For 13 crystals of space group Immm I calculated the volume per atom, density and formation energy with PET-OMAD-S, using UPET. The results are in the table.

| crystal | volume per atom (Å³) | density (g/cm³) | formation energy (eV/atom) |
|---|---|---|---|
| RbK2Cl3 | 31.943 | 2.3 | -1.978 |
| YSc2N3 | 12.214 | 5.0 | -1.974 |
| La2YSe3 | 25.728 | 6.5 | -1.859 |
| Zr3Hf2C2N3 | 11.983 | 9.7 | -1.624 |
| Sr2Hf2SiCl5 | 23.587 | 5.2 | -1.605 |
| Rb6TeSe2 | 44.464 | 3.3 | -1.026 |
| ZrTa4C5 | 11.230 | 12.9 | -0.767 |
| TiAsTe | 19.677 | 7.0 | -0.747 |
| MgZn2Se3 | 18.983 | 5.7 | -0.681 |
| YIn2N3 | 13.166 | 7.6 | -0.527 |
| W2MoSi6 | 13.344 | 8.7 | -0.496 |
| ZrW2C3 | 10.924 | 12.5 | -0.246 |
| Mg6SiGe2 | 21.302 | 2.8 | -0.245 |

Of all the crystals in the table, Rb6TeSe2 came out with the largest volume per atom, 44.464 Å³, while ZrW2C3 came out with the smallest volume per atom, 10.924 Å³. The volume per atom and the density tended to move in opposite directions: where the volume per atom was larger, the density was mostly lower. One exception was TiAsTe: its volume per atom was larger than that of YSc2N3 (19.677 Å³ against 12.214 Å³), yet its density was higher (7.0 g/cm³ against 5.0 g/cm³). Although the volume per atom was larger for TiAsTe, its density was higher than that of YSc2N3. The mean atomic mass explained this: 83.5 u for TiAsTe compared with 36.8 u for YSc2N3. Since density is that mass over the volume per atom, the heavier atoms outweighed the extra volume. La2YSe3 and Mg6SiGe2 broke the trend as well: La2YSe3 had the larger volume per atom (25.728 Å³ against 21.302 Å³), yet its density was higher than that of Mg6SiGe2 (6.5 g/cm³ against 2.8 g/cm³). The higher density of La2YSe3 despite its larger volume per atom came down to atomic mass. Its atoms averaged 100.6 u, while those of Mg6SiGe2 averaged 35.5 u, and density is mean atomic mass divided by volume per atom. Taking only the 3 crystals that contain selenium, I got a mean volume per atom of 29.725 Å³. The others gave a mean of 16.937 Å³. Similar volume per atom did not mean similar density here: YSc2N3 and Zr3Hf2C2N3 had 12.214 Å³ and 11.983 Å³, but 5.0 g/cm³ and 9.7 g/cm³.